**Substitution energy, density of states near the Fermi level and distance to the site's neighbours of point defects in crystals that contain molybdenum**

Using Quantum ESPRESSO with LDA, we calculated the substitution energy, density of states near the Fermi level and distance to the site's neighbours of 6 point defects in crystals that contain molybdenum. The table summarises these values.

| crystal | crystal structure | defect | substitution energy (eV) | DOS within 0.4 eV of the Fermi level (states/eV per atom) | mean distance to neighbours (Å) |
|---|---|---|---|---|---|
| WMoB4 | R3m | N-doped, cell of 24 atoms | 1.7 | 0.307 | 1.66 |
| TaWMo3P5 | P3m1 | B-doped, cell of 40 atoms | 1.3 | 0.377 | 2.38 |
| MoSiC2 | P3m1 | As-doped, cell of 32 atoms | 0.7 | 0.384 | 2.41 |
| MoP | WC type | As-doped, cell of 36 atoms | 1.1 | 0.382 | 2.48 |
| Mo | bcc | V-doped, cell of 32 atoms | −0.5 | 0.608 | 2.67 |
| TiAl3Mo3 | R3 | V-doped, cell of 35 atoms | 0.1 | 0.770 | 2.69 |

Crystals with a larger distance to the site's neighbours mostly have a higher density of states near the Fermi level as well, although this is a tendency rather than a strict rule. Compare As-doped MoP with As-doped MoSiC2. Although the distance to the site's neighbours of As-doped MoP (2.48 Å) is larger than that of As-doped MoSiC2 (2.41 Å), the density of states near the Fermi level of As-doped MoP (0.382 states/eV per atom) is lower than that of As-doped MoSiC2 (0.384 states/eV per atom). The largest distance to the site's neighbours in the table belongs to V-doped TiAl3Mo3 (2.69 Å). The smallest distance to the site's neighbours belongs to N-doped WMoB4 (1.66 Å). We treat the defects as neutral, and we take the pure elements as the reservoir for atoms that are added or removed.